Below are volume per atom, maximum zone-centre phonon frequency without LO shift and minimum optical phonon frequency of 8 crystals of space group I4/mcm, all computed with EAM in LAMMPS.

\begin{tabular}{lrrr}
\hline
crystal & volume per atom (Å³) & max. phonon at Γ, no LO shift (cm⁻¹) & min. optical phonon at Γ (cm⁻¹) \\
\hline
Ta2Ag & 18.374 & 255.68 & 55 \\
Zr2Ni & 17.783 & 262.77 & 94 \\
CuAg2 & 15.976 & 284.76 & 64 \\
Co2Ag & 14.460 & 295.81 & -99 \\
NiMo2 & 14.191 & 341.58 & 152 \\
CoMo2 & 14.319 & 347.41 & 148 \\
Co2Cu & 12.094 & 391.49 & -71 \\
Co2Ni & 11.747 & 417.11 & -48 \\
\hline
\end{tabular}

The volume per atom is largest for Ta2Ag, at 18.374 Å³, and smallest for Co2Ni, at 11.747 Å³. A larger volume per atom tends to go with a lower maximum zone-centre phonon frequency without LO shift. Compare CoMo2 with NiMo2. With 14.319 Å³, CoMo2 has the larger volume per atom (against 14.191 Å³), yet its maximum zone-centre phonon frequency without LO shift of 347.41 cm⁻¹ is higher than the 341.58 cm⁻¹ of NiMo2. The 4 entries that contain cobalt average 13.155 Å³ in volume per atom, against 16.581 Å³ for all other entries.

Imaginary frequencies are listed as negative values. Where one appears, the structure is not stable in this form.